# The surface energy and mean nearest-neighbour distance of films that contain bismuth

For 17 films that contain bismuth, the surface energy and mean nearest-neighbour distance were calculated with PBE in Quantum ESPRESSO 7.5, and the results are collected in the following table.

| crystal | crystal structure | film | surface energy (J/m²) | mean nearest-neighbour distance (Å) |
|---|---|---|---|---|
| BiF3(100) | Pnma | 9.8 Å | 0.458 | 2.1854 |
| KBiO3(11-20) | R-3c | 12.1 Å | 0.650 | 2.2111 |
| NaBiO2(001) | C2/c | 7.2 Å | 0.347 | 2.2154 |
| BiS2(001) | C2/m | 22.0 Å | 0.094 | 2.4301 |
| NiPdBi2(11-20) | P-3m1 | 8.5 Å | 0.688 | 2.6795 |
| ZnHgBiBr(11-20) | P3m1 | 7.0 Å | 0.065 | 2.6906 |
| NaBiSeS(11-20) | R3m | 6.2 Å | 0.542 | 2.6938 |
| Ga5BiSb4(11-20) | R3m | 6.6 Å | 0.421 | 2.6967 |
| Bi2Sb2Te3Se3(010) | Cm | 4.2 Å | 0.155 | 2.6968 |
| Au3Bi(100) | Pmmn | 4.6 Å | 0.675 | 2.8214 |
| AlInBi2(11-20) | R-3m | 4.3 Å | 0.286 | 2.8308 |
| Sr2AgAuBi2(11-20) | P-6m2 | 7.4 Å | 0.579 | 2.9729 |
| LuBi(001) | rock salt | 12.4 Å | 0.471 | 3.0714 |
| YBi(001) | rock salt | 15.8 Å | 0.476 | 3.1193 |
| NaYBi(100) | I4/mmm | 4.5 Å | 0.680 | 3.1952 |
| In2Bi(11-20) | P6_3/mmc | 11.0 Å | 0.307 | 3.2447 |
| Ba3SrBi2(100) | Immm | 10.6 Å | 0.331 | 3.5603 |

When the entries are compared, no systematic connection is found between the surface energy and the mean nearest-neighbour distance. Among the crystals listed, Ba3SrBi2(100) has the largest mean nearest-neighbour distance, at 3.5603 Å, whereas the smallest mean nearest-neighbour distance, 2.1854 Å, belongs to BiF3(100).